Crystals of space group R3: formation energy and mean nearest-neighbour distance

This page collects formation energy and mean nearest-neighbour distance for 11 crystals of space group R3. All values come from PBE calculations in GPAW.

```
crystal	formation energy (eV/atom)	mean nearest-neighbour distance (Å)
Ti3V3GaGe	-0.2668	2.5233
CoNi3Ge4	-0.1702	2.4352
Hf2MnZnO6	-2.5285	2.0662
Mg2HfGeO6	-2.5814	1.9810
Fe4Te3S5	-0.2906	2.3553
Co3NiGe4	-0.1940	2.3946
Sc3BiO6	-2.9028	2.1083
SrMnFeSbO6	-1.6925	2.0348
Ru4Ge3C	0.0480	2.1905
Co8Si3Ge5	-0.3264	2.3467
LaTaPb2O6	-2.2731	2.1519
```

In most cases, a higher formation energy goes together with a larger mean nearest-neighbour distance. The tendency does not hold for Ru4Ge3C and Ti3V3GaGe. With 0.0480 eV/atom against -0.2668 eV/atom, Ru4Ge3C has the higher formation energy, yet its mean nearest-neighbour distance (2.1905 Å) is smaller than that of Ti3V3GaGe (2.5233 Å). For the 5 crystals that contain oxygen, the mean formation energy is -2.3957 eV/atom. For all others it is -0.2000 eV/atom. For formation energy, the values run between -2.9028 eV/atom for Sc3BiO6 and 0.0480 eV/atom for Ru4Ge3C.